Results for crystals that contain tantalum: minimum optical phonon frequency, maximum zone-centre phonon frequency without LO shift and formation energy

The table lists the minimum optical phonon frequency, maximum zone-centre phonon frequency without LO shift and formation energy of 9 crystals that contain tantalum, calculated with MACE-MPA-0 in MACE.

```
crystal              min. optical phonon at Γ (cm⁻¹)  max. phonon at Γ, no LO shift (cm⁻¹)  formation energy (eV/atom)
SrCaTa2O6 (P4/mmm)                           -117.11                                   630                     -2.9676
Li2TaNbO6 (Fm-3m)                            -255.23                                   957                     -2.6000
Na2ScTa2O8 (P4/mmm)                          -285.84                                   822                     -2.3782
TaInGe2O6 (P4/mmm)                           -292.40                                   773                     -1.6164
HfTa3C4 (Pm-3m)                               131.78                                   624                     -0.7729
K2Ta2P3Cl3 (Amm2)                             -29.17                                   314                     -0.6198
Ta2Nb4C3 (Cm)                                 114.77                                   593                     -0.5646
Ta2NbSiC2 (I4mm)                               72.59                                   536                     -0.3192
Li2ScTaCo4 (R-3m)                              90.85                                   471                     -0.0107
```

The formation energy ranges from -2.9676 eV/atom for SrCaTa2O6 to -0.0107 eV/atom for Li2ScTaCo4. The formation energy mostly runs against the maximum zone-centre phonon frequency without LO shift: crystals with a higher maximum zone-centre phonon frequency without LO shift generally show a lower formation energy. An exception can be seen in Na2ScTa2O8 and SrCaTa2O6. With a maximum zone-centre phonon frequency without LO shift of 822 cm⁻¹ against 630 cm⁻¹, Na2ScTa2O8 has the higher maximum zone-centre phonon frequency without LO shift, and still its formation energy is higher: -2.3782 eV/atom against -2.9676 eV/atom for SrCaTa2O6. Ta2NbSiC2 and K2Ta2P3Cl3 also go against the tendency. The maximum zone-centre phonon frequency without LO shift of Ta2NbSiC2 is higher, 536 cm⁻¹ compared with 314 cm⁻¹, but its formation energy is higher, with -0.3192 eV/atom against -0.6198 eV/atom for K2Ta2P3Cl3. Compare SrCaTa2O6 and HfTa3C4. With a maximum zone-centre phonon frequency without LO shift of 630 cm⁻¹ and 624 cm⁻¹, they are almost alike in this respect, yet the formation energy is -2.9676 eV/atom for SrCaTa2O6 and -0.7729 eV/atom for HfTa3C4. A mean formation energy of -2.3906 eV/atom is found for the 4 crystals that contain oxygen, against -0.4574 eV/atom for the remaining ones. In the table of phonon frequencies, a negative value marks an imaginary frequency. Such a frequency shows that the structure is not stable in this form. Calculations of this kind do not show whether all of these crystals can be made, and some of them exist only on paper.